Listed here are the mean nearest-neighbour distance and density of 7 crystals that contain tellurium, as obtained from rVV10 calculations run in the unnamed plane-wave code.

```json
[
  {"crystal": "Al4Si4TeS3", "structure": "Pm", "mean nearest-neighbour distance (Å)": 2.38, "density (g/cm³)": 2.60},
  {"crystal": "WMoTe2S2", "structure": "P3m1", "mean nearest-neighbour distance (Å)": 2.56, "density (g/cm³)": 7.41},
  {"crystal": "Mo2Te2SeS", "structure": "Cm", "mean nearest-neighbour distance (Å)": 2.57, "density (g/cm³)": 6.67},
  {"crystal": "NbW3Te4Se4", "structure": "P3m1", "mean nearest-neighbour distance (Å)": 2.66, "density (g/cm³)": 8.37},
  {"crystal": "P2Te3", "structure": "C2/m", "mean nearest-neighbour distance (Å)": 2.82, "density (g/cm³)": 5.44},
  {"crystal": "SnTeSe", "structure": "P-3m1", "mean nearest-neighbour distance (Å)": 2.92, "density (g/cm³)": 5.83},
  {"crystal": "SnSb2Te3S", "structure": "Cm", "mean nearest-neighbour distance (Å)": 3.00, "density (g/cm³)": 5.75}
]
```

The largest mean nearest-neighbour distance in the table belongs to SnSb2Te3S, at 3.00 Å. The smallest belongs to Al4Si4TeS3, at 2.38 Å. For this set of crystals, the density and the mean nearest-neighbour distance appear to vary independently of each other. Keep in mind that such calculations cannot tell us whether every one of these crystals can actually be made. Some are known only on paper.